Crystals that contain silver: calculated mean nearest-neighbour distance, density of states near the Fermi level and Fermi velocity

Using SIESTA at the AM05 level, we have calculated the mean nearest-neighbour distance, density of states near the Fermi level and Fermi velocity of 18 crystals that contain silver. The results are collected in the table below. The mean atomic mass requires no calculation, as it is fixed by the chemical formula.

```
crystal      structure  mean nearest-neighbour distance (Å)  DOS within 0.2 eV of the Fermi level (states/eV per atom)  mean Fermi velocity (×10⁵ m/s)  mean atomic mass (u)
Li3Ag            Fm-3m                               2.7654                                                      0.372                            7.65                  32.2
AgPd              P3m1                               2.7682                                                      0.702                            4.42                 107.1
AgPt           WC type                               2.7597                                                      0.388                            8.69                 151.5
CuAg2Sn        Heusler                               2.8119                                                      0.221                           11.76                  99.5
TiAgPtRu         F-43m                               2.6900                                                      1.050                            2.40                 113.0
Hf2Ag           I4/mmm                               2.9642                                                      0.410                            4.76                 155.0
AlCuAg2          I-4m2                               2.7193                                                      0.308                           10.15                  76.6
InAgSn2           C2/m                               3.0122                                                      0.408                           10.94                 115.0
LiAg3           I4/mmm                               2.8251                                                      0.284                           11.05                  82.6
AgAu3            P-3m1                               2.8685                                                      0.272                           13.05                 174.7
Ti2Ag           I4/mmm                               2.8096                                                      0.686                            3.28                  67.9
AgRu              R-3m                               2.7113                                                      1.291                            3.73                 104.5
AgMo              Cmmm                               2.6364                                                      0.669                            5.64                 101.9
LiAg2Ge        Heusler                               2.7357                                                      0.241                           10.46                  73.8
TiAg            P4/nmm                               2.7536                                                      0.553                            4.22                  77.9
In2Ag     antifluorite                               2.8534                                                      0.357                           12.68                 112.5
ZrAg            P4/nmm                               2.8756                                                      0.548                            5.07                  99.5
InAgSb2           C2/m                               2.9992                                                      0.444                           10.27                 116.6
```

The highest density of states near the Fermi level in the table belongs to AgRu (1.291 states/eV per atom), and the lowest to CuAg2Sn (0.221 states/eV per atom). On the whole, the data show an inverse tendency, with a lower Fermi velocity mostly found alongside a higher density of states near the Fermi level. In2Ag and LiAg2Ge run counter to this tendency. The density of states near the Fermi level of In2Ag (0.357 states/eV per atom) exceeds that of LiAg2Ge (0.241 states/eV per atom), whereas the Fermi velocity of In2Ag (12.68 ×10⁵ m/s) is higher than that of LiAg2Ge (10.46 ×10⁵ m/s). Among the 3 crystals that contain titanium, the mean density of states near the Fermi level is 0.763 states/eV per atom. The remaining crystals have a mean of 0.461 states/eV per atom. Despite an almost identical density of states near the Fermi level, at 0.410 states/eV per atom for Hf2Ag and 0.408 states/eV per atom for InAgSn2, the two crystals differ markedly in Fermi velocity: 4.76 ×10⁵ m/s against 10.94 ×10⁵ m/s.